The table that follows reports the energy above the bulk and electron affinity of 8 sheets that contain tellurium, each calculated with rVV10 in VASP.

```
crystal           form  energy above the bulk (J/m²)  electron affinity (eV)
ThTe2I2       2 layers                          0.30                    4.59
YSiTe3        3 layers                          0.34                    4.89
ThTe3         2 layers                          0.36                    5.15
GeBiTe3   single layer                          0.36                    4.53
CrSiTe3       3 layers                          0.39                    4.64
SnSb2Te4      2 layers                          0.46                    4.56
MoTe2         2 layers                          0.46                    4.02
WTe2          3 layers                          0.47                    3.85
```

In general, the electron affinity is smaller where the energy above the bulk is higher, although the trend is not strict. An exception is ThTe3: its energy above the bulk is higher than that of ThTe2I2 (0.36 J/m² against 0.30 J/m²), yet its electron affinity is larger (5.15 eV against 4.59 eV). Of all the entries, ThTe3 reaches the largest electron affinity, 5.15 eV, whereas WTe2 shows the smallest, 3.85 eV.